Calculated formation energy, density and lattice parameter a of crystals of space group Pm-3

The table below gives the formation energy, density and lattice parameter a of 6 crystals of space group Pm-3, calculated with PBE in VASP 6.6.1. The column of mean atomic mass follows directly from each formula rather than from the calculations.

```
crystal	mean atomic mass (u)	formation energy (eV/atom)	density (g/cm³)	a (Å)
SrMgPt6O8	88.1	-0.9556	11.74	5.84
Ta6HgSn	175.6	0.1341	15.55	5.31
Ta6AuSb	175.6	-0.0244	15.90	5.27
TaW7	183.5	0.0995	18.27	5.11
AuIrMo6	120.6	0.0341	12.65	5.02
V6AlP	45.5	-0.3848	5.76	4.72
```

At 5.84 Å, the lattice parameter a of SrMgPt6O8 is the largest in the table. The lattice parameter a of V6AlP, at 4.72 Å, is the smallest. In this table the lattice parameter a and the mean atomic mass show no clear relation.